**Point defects in crystals that contain tantalum: gap between filled and empty levels, change in volume per atom and distance to the site's neighbours**

The table covers 10 point defects in crystals that contain tantalum. For each one it lists the gap between filled and empty levels, change in volume per atom and distance to the site's neighbours, as calculated in the unnamed code with r2SCAN.

| crystal | crystal structure | defect | gap between filled and empty levels (eV) | change in volume (%) | mean distance to neighbours (Å) |
|---|---|---|---|---|---|
| LiTaO3 | R3c | Se-doped, cell of 40 atoms | 0.00 | 3.295 | 2.524 |
| TaNbO5 | Pm | F-doped, cell of 28 atoms | 0.00 | 0.439 | 2.026 |
| LuTa2InO8 | P2 | Sc-doped, cell of 48 atoms | 4.22 | -0.828 | 2.136 |
| Ta2VO6 | P4_2/mnm | F-doped, cell of 36 atoms | 0.28 | 0.427 | 2.194 |
| TaGaO4 | P2/c | 6.25% S | 2.67 | 4.730 | 2.304 |
| Sr2TaAlO6 | Fm-3m | Zn-doped, cell of 40 atoms | 0.00 | 1.481 | 1.985 |
| TaNbP2 | Imm2 | Ge-doped, cell of 36 atoms | 0.00 | 0.554 | 2.591 |
| GdTaO4 | C2/c | 6.25% F | 0.38 | 1.031 | 2.080 |
| Ta2O5 | Cmmm | 12.5% Sn | 0.00 | 1.087 | 2.048 |
| Sr4TaAlO8 | C2/m | 6.25% N | 1.30 | 0.749 | 2.054 |

The largest distance to the site's neighbours in the table belongs to Ge-doped TaNbP2, at 2.591 Å, and the smallest to Zn-doped Sr2TaAlO6, at 1.985 Å. If you look for a link between distance to the site's neighbours and gap between filled and empty levels in these data, you will not find a clear one.